I've put the density, formation energy and volume per atom of 8 crystals that contain zinc into the table below. The figures come from LDA calculations run in SIESTA 5.4.2. The mean atomic masses come straight from the chemical formulae rather than from the calculations.

\begin{tabular}{lrrrrr}
\hline
crystal & structure & mean atomic mass (u) & density (g/cm³) & formation energy (eV/atom) & volume per atom (Å³) \\
\hline
ZnAl2O4 & spinel & 26.2 & 4.718 & -3.17 & 9.2 \\
Zn2CoO3 & Imm2 & 39.6 & 5.875 & -1.38 & 11.2 \\
Zn2PF & P-6m2 & 45.2 & 4.699 & -0.88 & 16.0 \\
ZnSe & P6\_222 & 72.2 & 6.154 & -0.50 & 19.5 \\
Zn5HgTe3S3 & P3m1 & 83.9 & 5.734 & -0.41 & 24.3 \\
CaZnCu4 & P-6m2 & 59.9 & 6.987 & -0.13 & 14.2 \\
ZnSnSbAs & I2\_12\_12\_1 & 95.2 & 5.766 & -0.01 & 27.4 \\
MgZn7Si4 & P-43m & 49.5 & 5.030 & 0.17 & 16.3 \\
\hline
\end{tabular}

Broadly, the higher the mean atomic mass, the larger the volume per atom, though the rule is not strict. Take CaZnCu4 and Zn2PF, which do not fit: the mean atomic mass of CaZnCu4 is higher (59.9 u, against 45.2 u for Zn2PF), whilst its volume per atom is smaller (14.2 Å³, against 16.0 Å³). The volume per atom ranges from 9.2 Å³ for ZnAl2O4 up to 27.4 Å³ for ZnSnSbAs.

Measured volumes are usually a little larger than those from LDA, which means its densities run slightly high.